This table gives calculated band gap and volume per atom for 9 crystals that contain oxygen. The calculations used BLYP+U and were run in VASP 6.6.1.

```
crystal	band gap (eV)	volume per atom (Å³)
WO3 (ReO3 type)	0.5	14.41
Hf4C3O (Cmmm)	0.0	12.81
Li2TaSbO6 (P4/m)	1.4	11.84
Ti2O3 (R-3c)	0.6	11.21
Li2TaVO6 (P4/m)	1.0	11.04
Li2TaAsO6 (P4/m)	0.4	10.81
TiAlO3 (R3c)	0.0	10.13
TiAl3O6 (R3)	0.0	9.58
Al2O3 (R-3c)	5.9	8.92
```

A trend linking the band gap to the volume per atom cannot be discerned among these values.